Calculated elastic constant C44, lattice parameter a and Fermi velocity of crystals of the Cu3Au type

This table holds calculated elastic constant C44, lattice parameter a and Fermi velocity for 7 crystals of the Cu3Au type. The calculations were done in SIESTA 5.4.2 at the vdW-DF-cx level.

| crystal | C44 (GPa) | a (Å) | mean Fermi velocity (×10⁵ m/s) |
|---|---|---|---|
| Fe3Pt | 95.86 | 3.6782 | 3.179 |
| YPt3 | 107.51 | 4.0765 | 4.156 |
| NbRh3 | 203.14 | 3.8594 | 5.276 |
| NbIr3 | 274.53 | 3.8912 | 6.129 |
| ScIn3 | 26.12 | 4.4803 | 6.513 |
| ScGa3 | 41.38 | 4.0857 | 7.026 |
| ScAl3 | 73.01 | 4.0998 | 7.429 |

As a rule, the lattice parameter a is smaller where the elastic constant C44 is higher, though the rule is not strict. One exception is NbIr3. Its elastic constant C44 is higher than that of Fe3Pt (274.53 GPa against 95.86 GPa), and still its lattice parameter a, at 3.8912 Å, is larger than that of Fe3Pt, at 3.6782 Å. If we separate the 3 crystals that contain scandium from the rest, their mean elastic constant C44 is 46.84 GPa, against 170.26 GPa for the rest.